**Crystals that contain gold and their calculated minimum optical phonon frequency and formation energy**

The minimum optical phonon frequency and formation energy of the 8 crystals that contain gold in the following table are calculated values, obtained with PBEsol as implemented in GPAW.

```
crystal,min. optical phonon at Γ (cm⁻¹),formation energy (eV/atom)
AuC6 (P6/mmm),-52.9,0.403
AuI (wurtzite),14.9,-0.038
AuPd (R-3m),85.1,-0.044
ZnAu (NiAs type),81.6,-0.121
LiAu2 (P6/mmm),-35.4,-0.292
MgAu2 (cubic Laves),-37.2,-0.313
RbAu3Se2 (P-3m1),36.0,-0.363
LiAuCl2 (P4/mmm),-128.5,-0.640
```

At one end of the range stands AuPd, whose minimum optical phonon frequency of 85.1 cm⁻¹ is the highest in the table, and at the other end LiAuCl2, with -128.5 cm⁻¹. No evident connection between the formation energy and the minimum optical phonon frequency emerges from these data. As is customary, imaginary phonon frequencies appear in the table as negative numbers, and each of them signals that the structure cannot be stable as it stands.